### A table of elastic constant C44, elastic constant C12 and Poisson's ratio for crystals that contain copper

Here we present elastic constant C44, elastic constant C12 and Poisson's ratio for 9 crystals that contain copper, all calculated with PBE in CP2K 2026.2.

| crystal | structure | C44 (GPa) | C12 (GPa) | Poisson's ratio |
|---|---|---|---|---|
| Al2CoCu | P4/mmm | 116.1 | 47 | 0.31 |
| CuPd | CsCl type | 90.8 | 146 | 0.37 |
| Al2Cu | antifluorite | 61.9 | 64 | 0.26 |
| ScCu | CsCl type | 46.4 | 66 | 0.30 |
| CuBr | zinc blende | 17.7 | 39 | 0.37 |
| MgCuSb | half-Heusler | 12.3 | 44 | 0.38 |
| CuPtSb | half-Heusler | 11.7 | 111 | 0.47 |
| CuWO3 | cubic perovskite | 8.3 | 116 | 0.41 |
| SrCuSb | half-Heusler | 3.3 | 20 | 0.39 |

Among these crystals, CuPtSb has the highest Poisson's ratio (0.47) and Al2Cu the lowest (0.26). As a general tendency, the Poisson's ratio is lower in crystals whose elastic constant C44 is higher. Compare Al2CoCu and Al2Cu: the elastic constant C44 is higher for Al2CoCu (116.1 GPa against 61.9 GPa), while the Poisson's ratio of Al2CoCu is higher (0.31 against 0.26). For the 3 crystals that contain antimony, the Poisson's ratio averages 0.41. The other crystals average 0.34.